For 11 palladium-doped crystals that contain gold, the change in volume per atom and distance to the site's neighbours given here were obtained from PBEsol calculations carried out with VASP.

| crystal | crystal structure | defect | change in volume (%) | mean distance to neighbours (Å) |
|---|---|---|---|---|
| Zr3Au | Pm-3n | Pd-doped, cell of 32 atoms | −0.2 | 3.03 |
| Ta6AgAu | Pm-3 | Pd-doped, cell of 32 atoms | −0.3 | 2.88 |
| Au | hcp | Pd-doped, cell of 36 atoms | −0.5 | 2.87 |
| AgAu3 | Cu3Au type | Pd-doped, cell of 32 atoms | −0.4 | 2.86 |
| Ag3Au | P6_3/mmc | Pd-doped, cell of 24 atoms | −0.7 | 2.85 |
| Al2CuAu | P2_1/m | Pd-doped, cell of 32 atoms | −0.9 | 2.73 |
| YAgAu4 | F-43m | Pd-doped, cell of 24 atoms | −0.7 | 2.69 |
| AuSb2 | Pa-3 | Pd-doped, cell of 24 atoms | −1.2 | 2.69 |
| Al2Au | antifluorite | Pd-doped, cell of 24 atoms | −0.7 | 2.54 |
| SrAuSi3 | I4mm | Pd-doped, cell of 25 atoms | −0.8 | 2.42 |
| Au2P3 | C2/m | Pd-doped, cell of 30 atoms | −1.9 | 2.31 |

- The change in volume per atom and the distance to the site's neighbours tend to rise together: where the change in volume per atom is larger, the distance to the site's neighbours is mostly larger too.
- Pd-doped Al2Au and Pd-doped Al2CuAu go against this: Pd-doped Al2Au has the larger change in volume per atom of the two (−0.7 % against −0.9 %), yet its distance to the site's neighbours is smaller (2.54 Å against 2.73 Å).
- Another case of this kind is found in Pd-doped SrAuSi3 and Pd-doped AuSb2. At −0.8 %, the change in volume per atom of Pd-doped SrAuSi3 is larger than the −1.2 % of Pd-doped AuSb2, but the distance to the site's neighbours of Pd-doped SrAuSi3, 2.42 Å, is smaller than the 2.69 Å of Pd-doped AuSb2.
- At one end of the range stands Pd-doped Zr3Au, whose distance to the site's neighbours of 3.03 Å is the largest in the table, and at the other end Pd-doped Au2P3, with 2.31 Å.